## Table of surface energy and work function for films that contain sulfur

Calculated values of surface energy and work function for 8 films that contain sulfur follow. Method: LDA. Program: unnamed code.

```
crystal        crystal structure    film  surface energy (J/m²)  work function (eV)
MnNiS2(10-10)               R-3m   4.8 Å                  0.022                 5.4
Y4Te4SeS(100)               Imm2   4.4 Å                  0.669                 5.2
Cu2SnS3(010)                  Cc   5.6 Å                  0.614                 5.2
PbS(110)               rock salt  10.4 Å                  0.635                 4.5
MnZnS2(110)               P4/mmm   7.3 Å                  0.606                 4.5
TaPbS2(11-20)           P6_3/mmc   6.6 Å                  1.298                 4.4
TiS(10-10)             NiAs type   8.3 Å                  1.515                 4.2
ThS(110)               rock salt   6.0 Å                  1.526                 3.3
```

Surface energy and work function tend to run opposite ways: a higher surface energy mostly means a smaller work function. Y4Te4SeS(100) and MnZnS2(110) run against the tendency. Y4Te4SeS(100) has the higher surface energy, 0.669 J/m² against 0.606 J/m², yet the larger work function, 5.2 eV against 4.5 eV. TiS(10-10) and ThS(110) are close in surface energy, at 1.515 J/m² and 1.526 J/m², yet far apart in work function, at 4.2 eV and 3.3 eV.